This memo covers 10 films with (100) faces. Their ionisation energy, surface energy and electron affinity come from PBE calculations run in GPAW 26.7.0 and are given in the table that follows.

| crystal | crystal structure | film | ionisation energy (eV) | surface energy (J/m²) | electron affinity (eV) |
|---|---|---|---|---|---|
| MgNiF4(100) | Cmmm | 13.2 Å | 7.121 | 0.54 | 6.4 |
| Cs2CdCl4(100) | I4/mmm | 8.1 Å | 5.834 | 0.15 | 2.8 |
| Al2InP3(100) | Cmc2_1 | 12.0 Å | 5.731 | 0.77 | 3.9 |
| AlIn4P5(100) | Imm2 | 4.1 Å | 5.550 | 0.51 | 3.6 |
| AlIn2AsP2(100) | Imm2 | 4.2 Å | 5.503 | 0.50 | 3.6 |
| MgO(100) | P4_2/mnm | 11.1 Å | 5.476 | 0.93 | 2.5 |
| Ga2BAs3(100) | Imm2 | 5.7 Å | 5.008 | 0.63 | 4.8 |
| MgGeN2(100) | Pna2_1 | 8.3 Å | 4.842 | 1.61 | 3.6 |
| CuAgAs2Te2(100) | Pmn2_1 | 4.4 Å | 4.824 | 0.21 | 4.7 |
| Pb3SeS2(100) | C2/m | 6.4 Å | 4.401 | 0.45 | 4.3 |

Knowing the ionisation energy of a crystal in this set does not tell you much about its electron affinity. Of the crystals listed, MgNiF4(100) has the highest ionisation energy (7.121 eV) and Pb3SeS2(100) has the lowest ionisation energy (4.401 eV).